The table below lists the mean nearest-neighbour distance and band gap of 8 sheets that contain oxygen, as calculated with r2SCAN+SOC in the unnamed code.

```
crystal  mean nearest-neighbour distance (Å)  band gap (eV)
WMoO6                                   1.77           1.65
Cu2SO4                                  1.59           2.40
MoO2                                    2.03           1.03
WO2                                     2.03           1.50
CrMoO6                                  1.69           1.56
Au2SO4                                  1.64           2.02
TaO2                                    2.07           0.00
MoTeO6                                  1.81           0.42
```

Of the crystals in the table, Cu2SO4 has the largest band gap, at 2.40 eV, and TaO2 has the smallest, at 0.00 eV. A tendency is apparent: where the mean nearest-neighbour distance is larger, the band gap is usually smaller. The tendency is not followed by WO2 and MoTeO6. Here WO2 has the larger mean nearest-neighbour distance, 2.03 Å compared with 1.81 Å, while its band gap of 1.50 eV is larger than the value of 0.42 eV for MoTeO6.